Calculations with WC in FLEUR MaX-R8.1 gave the density of states near the Fermi level and net spin moment per atom of 6 crystals of the WC type that contain cobalt. These values are collected in the table. The geometries were not relaxed in these runs. They had been relaxed with PBEsol before.

| crystal | DOS within 0.2 eV of the Fermi level (states/eV per atom) | net moment per atom (μB) |
|---|---|---|
| CoPt | 0.970 | 1.099 |
| CoPd | 1.005 | 1.071 |
| CoAg | 1.097 | 0.842 |
| CoCu | 1.019 | 0.778 |
| ZnCo | 1.136 | 0.619 |
| TaCo | 1.437 | 0.352 |

In net spin moment per atom, CoPt leads the table with 1.099 μB. TaCo comes last with 0.352 μB. In most pairs of crystals, the one with the larger net spin moment per atom has the lower density of states near the Fermi level. CoAg is an exception. Its net spin moment per atom is larger than that of CoCu, 0.842 μB against 0.778 μB. Yet its density of states near the Fermi level is higher, 1.097 states/eV per atom against 1.019 states/eV per atom.